**Computed elastic constant C33, Poisson's ratio and lattice parameter a of crystals of space group P-3m1 that contain nitrogen**

The elastic constant C33, Poisson's ratio and lattice parameter a shown here for 7 crystals of space group P-3m1 that contain nitrogen were obtained by calculation, with PBEsol as the method and VASP as the program.

```
crystal   C33 (GPa)  Poisson's ratio  a (Å)
CaBe2N2         425            0.158  3.074
Hf2SeN2         280            0.281  3.583
Nb4Si2CN        326            0.297  3.189
GaIn2N3         388            0.288  3.189
Hf2TiN3         472            0.240  3.126
TaNbN2          828            0.250  2.944
Sc5AlN6         459            0.208  3.122
```

As a rule, though not a strict one, the crystals with a larger lattice parameter a are also those with a higher Poisson's ratio. Sc5AlN6 does not fit this tendency: its lattice parameter a is larger than that of TaNbN2 (3.122 Å against 2.944 Å), yet its Poisson's ratio is lower (0.208 against 0.250). No crystal in the table exceeds Nb4Si2CN in Poisson's ratio, which reaches 0.297 there, and none falls below CaBe2N2, at 0.158.